Listed are 6 crystals of space group Pmc2_1 that contain tellurium with their band gap, density and volume per atom, all calculated with PBE as implemented in GPAW. Measured band gaps are usually larger than those from PBE.

| crystal | band gap (eV) | density (g/cm³) | volume per atom (Å³) |
|---|---|---|---|
| Zn2TeSe | 1.0 | 5.3 | 26.3 |
| ZnCuTe2 | 0.0 | 5.8 | 27.3 |
| CuBiTeSe | 0.0 | 6.8 | 29.3 |
| MgZnTe2 | 1.6 | 4.5 | 31.9 |
| ZnCdTe2 | 0.8 | 5.5 | 32.5 |
| Te | 0.0 | 6.4 | 33.1 |

In general, the band gap is smaller where the density is higher.